# Crystals that contain cobalt: formation energy, Fermi velocity and density

We begin with a table of 9 crystals that contain cobalt and their formation energy, Fermi velocity and density. The values come from calculations with revPBE, carried out in SIESTA. The mean atomic mass follows from the formula alone, so it is not among the calculated results.

```
crystal   structure  formation energy (eV/atom)  mean Fermi velocity (×10⁵ m/s)  density (g/cm³)  mean atomic mass (u)
TiAlCoNi       Pmmm                       -0.49                            3.03             6.20                 48.12
CoNiPBr        P3m1                        0.10                            2.56             5.07                 57.13
CoNiPCl        P3m1                       -0.05                            2.65             4.64                 46.01
TiAlCoIr       Pmmm                       -0.70                            3.47             9.80                 81.50
CoCu2         P-3m1                        0.11                            4.08             8.64                 62.01
SrCoSO         Pmmm                       -1.18                            2.94             4.28                 48.65
TiAlCoCu       Pmmm                       -0.29                            3.16             6.10                 49.33
TiAlCoPt       Pmmm                       -0.67                            3.15             9.47                 82.22
Co2Cu        P4/mmm                        0.83                            2.31             7.15                 60.47
```

Crystals with a higher density tend to have a higher mean atomic mass as well. We should not read too much into this tendency. For TiAlCoNi the density is 6.20 g/cm³ and for CoNiPBr it is 5.07 g/cm³, so TiAlCoNi has the higher density. Its mean atomic mass, however, is lower, at 48.12 u against 57.13 u. CoNiPBr is less dense than TiAlCoNi even though its atoms are heavier. The explanation lies in the volume per atom, which is 18.70 Å³ for CoNiPBr and 12.89 Å³ for TiAlCoNi. Density is the mean atomic mass divided by this volume, so the extra room more than offsets the extra mass. Among the crystals in the table, TiAlCoIr has the highest density (9.80 g/cm³), and SrCoSO has the lowest density (4.28 g/cm³). The 3 crystals that contain nickel have a mean density of 5.30 g/cm³, while the others average 7.57 g/cm³.